Calculated with r2SCAN in the unnamed code, the band gap and maximum zone-centre phonon frequency without LO shift of 8 crystals of three elements are listed here. The mean atomic mass is not a calculated result but follows from the formula.

```
crystal             band gap (eV)  max. phonon at Γ, no LO shift (cm⁻¹)  mean atomic mass (u)
ScAlN2 (P-6m2)               2.23                                 674.5                 24.99
LaScO3 (Pnma)                4.50                                 669.3                 46.37
MgZnO2 (P-3m1)               2.63                                 666.4                 30.42
TaAlN (P4/nmm)               0.00                                 639.7                 73.98
TaMo3N4 (P-6m2)              0.00                                 627.6                 65.60
SiSnP2 (I-42d)               0.00                                 482.3                 52.19
HfSiSe4 (I4_1/amd)           1.10                                 470.0                 87.08
CuAg2Sn (I-4m2)              0.00                                 156.9                 99.50
```

A higher maximum zone-centre phonon frequency without LO shift tends to go with a larger band gap, though not without exceptions. An exception is TaAlN. Its maximum zone-centre phonon frequency without LO shift, 639.7 cm⁻¹, is higher than that of HfSiSe4, 470.0 cm⁻¹, but its band gap, 0.00 eV, is smaller than the 1.10 eV of HfSiSe4. With maximum zone-centre phonon frequency without LO shift 674.5 cm⁻¹ for ScAlN2 and 669.3 cm⁻¹ for LaScO3, the two are close, yet their band gaps differ clearly: 2.23 eV against 4.50 eV.